## Crystals of space group P-43m with their computed band gaps

Listed are 9 crystals of space group P-43m together with their band gaps. The numbers come from calculations with r2SCAN+rVV10, run in VASP 6.6.1. Be aware that the structures were not relaxed with the same method. The relaxation was done earlier with PBE. The mean atomic mass is not a calculated result. It follows directly from the chemical formula.

```
crystal     mean atomic mass (u)  band gap (eV)
Si7Ge                      33.65            0.6
Si7Sn                      39.41            0.4
AlIn3P4                    61.92            1.5
SiGe7                      67.06            0.3
GaIn3P4                    67.26            1.0
GaIn3As4                   89.23            0.0
CdNiAg3Se4                 90.07            0.0
In4Sb3P                   106.94            0.0
GaIn3Sb4                  112.65            0.0
```

There is a general tendency for a higher mean atomic mass to go with a smaller band gap. Do not expect it to hold for every pair. A case that breaks the pattern is AlIn3P4. Its mean atomic mass of 61.92 u is higher than the 33.65 u of Si7Ge, and yet its band gap, at 1.5 eV, is larger than the 0.6 eV of Si7Ge. If you separate out the 3 crystals that contain phosphorus, their mean band gap comes to 0.8 eV. The remaining crystals have a mean of 0.2 eV. Although the mean atomic mass of SiGe7 (67.06 u) nearly matches that of GaIn3P4 (67.26 u), the band gap of SiGe7 is 0.3 eV, well away from the 1.0 eV of GaIn3P4.